### Calculated volume per atom and maximum zone-centre phonon frequency without LO shift of crystals of space group P3m1

Listed below are the volume per atom and maximum zone-centre phonon frequency without LO shift of 8 crystals of space group P3m1, each of them calculated at the PBE level with VASP.

```
crystal,volume per atom (Å³),"max. phonon at Γ, no LO shift (cm⁻¹)"
CdGeSbN,22.915,615.3
MgZn2O3,12.317,565.1
HgPbTeSe,39.202,137.6
ZnPb2S3,29.470,283.8
Si2Ge3Sn3,27.283,363.9
Zn2TeSe,26.558,196.9
SrGaGeH,19.681,1089.2
Pb2SbI,42.188,111.3
```

Within this set, SrGaGeH has the highest maximum zone-centre phonon frequency without LO shift, at 1089.2 cm⁻¹, whereas Pb2SbI has the lowest maximum zone-centre phonon frequency without LO shift, at 111.3 cm⁻¹. On the whole, crystals with a larger volume per atom tend to have a lower maximum zone-centre phonon frequency without LO shift, although the tendency is not without exceptions. The comparison between CdGeSbN and MgZn2O3 does not fit this picture. The volume per atom of CdGeSbN is 22.915 Å³, larger than the 12.317 Å³ of MgZn2O3, but the maximum zone-centre phonon frequency without LO shift of CdGeSbN is higher, at 615.3 cm⁻¹ compared with 565.1 cm⁻¹. Averaging the maximum zone-centre phonon frequency without LO shift separately gives 689.5 cm⁻¹ for the 3 crystals that contain germanium and 258.9 cm⁻¹ for the rest of the table.